We ran PBE calculations in VASP for 7 point defects in crystals that contain lead. The table shows the resulting maximum gap near the Fermi level and defect formation energy.

| crystal | crystal structure | defect | max. gap near the Fermi level (eV) | defect formation energy (eV) |
|---|---|---|---|---|
| Ti2SnPb3O9 | Cmm2 | Sn-on-Pb antisite (site 2 of 2), cell of 30 atoms | 1.77 | 0.08 |
| PbSb2O6 | P-31m | O vacancy, cell of 26 atoms | 1.30 | 3.24 |
| Ba2TiPbO6 | P4mm | O vacancy (6-fold site), cell of 39 atoms | 1.06 | 1.94 |
| SiPbC2 | P-4m2 | Pb-on-Si antisite, cell of 32 atoms | 0.94 | 3.15 |
| Mg4SnPbO8 | F-43m | O vacancy (next to 3 Mg and 1 Pb), cell of 27 atoms | 0.90 | 1.82 |
| SnPbTe2 | C2/m | Sn-on-Pb antisite, cell of 32 atoms | 0.34 | 0.26 |
| Pb3Se2S | Immm | Se-on-Pb antisite (site 2 of 2), cell of 30 atoms | 0.29 | 2.12 |

The Se-on-Pb antisite in Pb3Se2S has the smallest maximum gap near the Fermi level of all entries. The Sn-on-Pb antisite in Ti2SnPb3O9 has the largest maximum gap near the Fermi level. Defect formation energy and maximum gap near the Fermi level seem unrelated in this set of crystals. Neither follows the other in a clear way.